Crystals that contain cadmium: transverse speed of sound, mean nearest-neighbour distance and longitudinal speed of sound

Here are 11 crystals that contain cadmium with their transverse speed of sound, mean nearest-neighbour distance and longitudinal speed of sound. The values come from LDA calculations run in CP2K.

```
crystal,transverse speed of sound (km/s),mean nearest-neighbour distance (Å),longitudinal speed of sound (km/s)
LaCdHg2 (Heusler),1.3,3.14,3.016
CdTe (R3m),1.6,2.79,3.309
CdPbSeS (R3m),1.7,2.79,3.528
AlGaCdTe4 (I-4),1.9,2.64,3.313
CdHgSeS (Pmm2),1.5,2.55,3.480
ZnCdTeSe (Pmm2),1.9,2.54,3.780
CdSnP2 (I-42d),2.6,2.50,4.750
ZnCd2Se3 (Imm2),1.9,2.49,3.917
Cd2SiGeAs4 (I-4),2.5,2.43,4.533
CdO (rock salt),2.5,2.33,5.234
AlInCdO4 (R3m),2.4,1.98,5.905
```

Crystals with a larger mean nearest-neighbour distance mostly have a lower longitudinal speed of sound, though not in every case. One exception is CdPbSeS compared with AlGaCdTe4: the mean nearest-neighbour distance of CdPbSeS is larger (2.79 Å against 2.64 Å), but its longitudinal speed of sound is higher, at 3.528 km/s against 3.313 km/s. Of all the crystals listed, LaCdHg2 has the largest mean nearest-neighbour distance and AlInCdO4 the smallest mean nearest-neighbour distance: 3.14 Å and 1.98 Å, respectively.

One caveat: these calculations say nothing about whether every crystal here can be made, and some are purely hypothetical.